Each of the 11 crystals of space group P31m that contain nitrogen in this table has its effective hole mass, formation energy and effective electron mass given, calculated with PBEsol in Quantum ESPRESSO.

| crystal | hole mass (mₑ) | formation energy (eV/atom) | electron mass (mₑ) |
|---|---|---|---|
| Al2GaIn3N6 | 0.3 | -0.52 | 0.120 |
| Al3GaB2N6 | 0.7 | -1.10 | 0.439 |
| Al3Ga2BN6 | 0.6 | -1.09 | 0.295 |
| Ga6P5N | 0.3 | -0.37 | 0.122 |
| Al6P5N | 0.4 | -0.66 | 0.377 |
| YSc3Ga3In2N9 | 0.9 | -0.90 | 0.567 |
| AlGa5N6 | 0.5 | -0.76 | 0.199 |
| Sc2Al3InN6 | 3.2 | -1.25 | 0.339 |
| AlGa3In2N6 | 0.4 | -0.53 | 0.139 |
| Al2Ga3InN6 | 0.5 | -0.82 | 0.204 |
| Ga6PN5 | 0.4 | -0.47 | 0.151 |

Crystals with a higher formation energy mostly have a smaller effective hole mass. Al3GaB2N6 and YSc3Ga3In2N9 are one counterexample. The formation energy of YSc3Ga3In2N9 (-0.90 eV/atom) is higher than that of Al3GaB2N6 (-1.10 eV/atom), but the effective hole mass of YSc3Ga3In2N9 (0.9 mₑ) is larger than that of Al3GaB2N6 (0.7 mₑ).